Point defects in crystals that contain gallium: defect formation energy, maximum shift of a host atom and outward shift of the neighbours

The table lists the defect formation energy, maximum shift of a host atom and outward shift of the neighbours of 10 point defects in crystals that contain gallium, all calculated with PET-OMat-S in UPET 0.3.1.

| crystal | crystal structure | defect | defect formation energy (eV) | max. shift of a host atom (Å) | mean outward shift of neighbours (Å) |
|---|---|---|---|---|---|
| GaInP2 | R3m | P-on-In antisite, cell of 28 atoms | 1.6 | 0.256 | −0.13 |
| AlGaTe2 | – | Ga-on-Te antisite (next to 3 Ga), sheet, cell of 36 atoms | 2.1 | 0.221 | 0.14 |
| Al2Ga5As7 | R3m | Ga vacancy (site 4 of 5), cell of 41 atoms | 3.1 | 0.211 | −0.18 |
| GaInN2 | P3m1 | In vacancy (site 1 of 3), cell of 35 atoms | 5.6 | 0.204 | 0.11 |
| AlGa2As2P | I-4m2 | Ga vacancy, +2% biaxial strain in the (001) plane, cell of 29 atoms | 3.8 | 0.150 | −0.08 |
| Al2Ga3SbAs4 | R3m | Sb-on-As antisite (site 4 of 4), cell of 30 atoms | 0.8 | 0.147 | 0.14 |
| Ga3AlAs4 | Cm | As-on-Ga antisite (site 1 of 3), cell of 32 atoms | 1.9 | 0.133 | 0.12 |
| Zr4AlGaC2 | P-6m2 | Ga vacancy, cell of 31 atoms | 2.3 | 0.118 | −0.01 |
| AlGa5N6 | Cm | Al-on-Ga antisite (site 1 of 5), cell of 24 atoms | −1.9 | 0.054 | −0.05 |
| AlGa6InN8 | P-42m | N vacancy (next to 1 Al and 3 Ga), cell of 31 atoms | 3.1 | 0.040 | −0.01 |

The maximum shift of a host atom does not follow the outward shift of the neighbours in any clear way here. At 0.256 Å, the maximum shift of a host atom of the P-on-In antisite in GaInP2 is the largest in the table. At the other end stands the N vacancy in AlGa6InN8, whose maximum shift of a host atom of 0.040 Å is the smallest. Among the crystals, 3 contain nitrogen. Their maximum shift of a host atom averages 0.099 Å, while that of the others averages 0.177 Å. The defects are neutral, and their energies refer to atoms exchanged with the pure elements.